## Results for crystals that contain nitrogen: density and mean nearest-neighbour distance

For 19 crystals that contain nitrogen, the density and mean nearest-neighbour distance were calculated with PBEsol using Quantum ESPRESSO 7.5. The results are collected in the following table. Unlike the other columns, the mean atomic mass is derived from the formula alone and not from the calculations.

```
crystal,structure,mean atomic mass (u),density (g/cm³),mean nearest-neighbour distance (Å)
Ti2NbCN2,Immm,38.1,6.4,2.1296
ScAl2BN4,P-42m,20.7,3.4,1.7674
ScAl4InN6,Cm,29.3,4.2,1.9299
ScGaAsN,P3m1,50.9,4.7,2.1139
Ti2GaN,P6_3/mmc,44.9,5.9,2.2365
K10IN3,P-6m2,40.0,1.9,2.8697
AlBN2,Pca2_1,16.5,3.5,1.6626
In7P6N,Imm2,71.7,5.0,2.4322
Sc4InN5,Immm,36.5,5.3,2.2190
ScAl2Ga3N6,P3m1,32.7,4.7,1.9352
ZrHfTi4N6,Pm,45.4,7.4,2.1341
V4C3N,Pm-3m,31.7,6.1,2.0522
In5BN6,Cm,55.7,6.8,1.9491
Hf2TiC2N,P-3m1,73.8,10.9,2.2278
Ta2N3,Pnma,80.8,13.7,2.1160
Zr4HfN5,I4/m,61.3,8.7,2.2532
La4N3F3,P2/m,65.5,6.4,2.4324
Li2TiN2,P-3m1,18.0,3.4,1.9816
In5P3N2,Imm2,69.5,5.5,2.3110
```

Among the entries, K10IN3 has the largest mean nearest-neighbour distance, at 2.8697 Å, and AlBN2 has the smallest mean nearest-neighbour distance, at 1.6626 Å. Ordering the crystals by mean atomic mass shows that the mean nearest-neighbour distance mostly follows. Those with a higher mean atomic mass usually have a larger mean nearest-neighbour distance. Against this tendency, Ta2N3 has a higher mean atomic mass than K10IN3 (80.8 u and 40.0 u) but a smaller mean nearest-neighbour distance (2.1160 Å and 2.8697 Å). Another case of this kind concerns In5BN6 and Sc4InN5. The mean atomic mass of In5BN6, at 55.7 u, is higher than the 36.5 u found for Sc4InN5. Nevertheless, its mean nearest-neighbour distance is smaller, with 1.9491 Å compared with 2.2190 Å.

Calculations of this kind do not show whether all of these crystals can be made. Some of them exist only on paper.